**Crystals with the cubic Laves structure: calculated bulk modulus, density and shear modulus**

Listed here are 12 crystals with the cubic Laves structure together with their bulk modulus, density and shear modulus, as calculated in Quantum ESPRESSO at the PBEsol level.

```
crystal  bulk modulus (GPa)  density (g/cm³)  shear modulus (GPa)
HfIr2                   281            19.06                140.4
HfW2                    237            16.92                 98.9
TaV2                    213            10.74                 40.6
ScPt2                   204            14.16                 94.0
LaIr2                   195            15.58                 73.3
SrIr2                   167            14.06                 58.4
LiPt2                   156            13.35                 81.2
ZrV2                    151             6.72                 13.6
SrRh2                   125             8.79                 44.9
MgCu2                   108             6.06                 50.9
CaAl2                    60             2.50                 45.4
SrAl2                    52             3.42                 40.2
```

Of the crystals listed, HfIr2 has the highest density (19.06 g/cm³) and CaAl2 the lowest (2.50 g/cm³). Where the bulk modulus is higher, the density is usually higher too, although the relation is not strict.

TaV2 and LaIr2 run against this trend. The bulk modulus of TaV2 is higher (213 GPa versus 195 GPa), while its density is lower (10.74 g/cm³ versus 15.58 g/cm³). Splitting the table, the 3 crystals that contain iridium give a mean density of 16.23 g/cm³, while the others give 9.18 g/cm³.